This table contains the Debye temperature, bulk modulus and density of 14 crystals that contain bismuth. All values were obtained from calculations with SevenNet-l3i5 in SevenNet. The present calculations say nothing about whether each crystal can be synthesised, and certain of them exist only on paper.

```
crystal     structure  elastic Debye temperature (K)  bulk modulus (GPa)  density (g/cm³)
In2BiSe4       P4/nnc                         137.87                  16            5.528
Al2BiP           R-3m                         250.39                  67            5.702
YScAlBiO6          R3                         443.97                 143            6.052
NaLiBi2O6          R3                         248.43                  53            6.411
Sr2BiSbO6        C2/m                         340.74                 123            6.539
Sr2RuBiO6        C2/m                         292.99                 125            6.545
Ag3Bi2SbS6      P-3m1                         179.15                  61            6.556
LiBiO2           R-3m                         215.33                  75            7.480
Ba2PbBiO6        C2/m                         303.49                 103            7.743
LaGa2BiO6      P4/mmm                         469.95                 183            8.123
Bi4PIO4          C2/m                         206.18                  47            8.583
GaBiO3           Imma                         367.15                 149            8.978
Bi8TeSe3O8       C2/m                         207.32                  75            9.217
In2Ni3Bi2        C2/m                         196.99                  89            9.893
```

The highest Debye temperature in the table belongs to LaGa2BiO6, at 469.95 K, while the lowest is that of In2BiSe4, at 137.87 K. The bulk modulus and the Debye temperature tend to increase together: crystals with a higher bulk modulus mostly show a higher Debye temperature. Compared with NaLiBi2O6, In2Ni3Bi2 has the higher bulk modulus (89 GPa against 53 GPa) and nevertheless the lower Debye temperature (196.99 K against 248.43 K), contrary to the tendency. Among the 10 crystals that contain oxygen, the Debye temperature averages 309.56 K, whereas the remaining crystals average 191.10 K.